# Results for crystals that contain cobalt: density of states near the Fermi level, maximum atomic spin moment and degree of spin polarisation near the Fermi level

This table holds the density of states near the Fermi level, maximum atomic spin moment and degree of spin polarisation near the Fermi level of 8 crystals that contain cobalt. All values were computed in VASP 6.6.1 at the rev-vdW-DF2 level. Structural relaxation was done first, with PBEsol, and the calculations here were run on the resulting structures.

```
crystal	DOS within 0.2 eV of the Fermi level (states/eV per atom)	max. spin moment of an atom (μB)	degree of spin polarisation (%)
CoNiCuPt (Pmmm)	1.39	1.74	64.24
Co7Pd (Fmmm)	1.13	1.66	73.68
CoCu (R-3m)	1.00	1.53	65.47
CoCu (C2/m)	0.85	1.51	61.15
CoCu (CsCl type)	0.90	1.39	71.79
CoNiPtRu (Pmmm)	1.68	1.25	11.85
Co5Si3Ge2 (P4/mmm)	0.66	0.52	24.73
Co2Mo (cubic Laves)	1.74	0.47	14.89
```

In most cases a crystal whose maximum atomic spin moment is larger than another's also has a degree of spin polarisation near the Fermi level that is higher. CoNiCuPt and CoCu (CsCl type) go the other way. Although the maximum atomic spin moment of CoNiCuPt is larger (1.74 μB versus 1.39 μB), its degree of spin polarisation near the Fermi level of 64.24 % is lower than the 71.79 % found for CoCu (CsCl type). No crystal here has a degree of spin polarisation near the Fermi level above that of Co7Pd, which is 73.68 %, and none has one below that of CoNiPtRu, which is 11.85 %.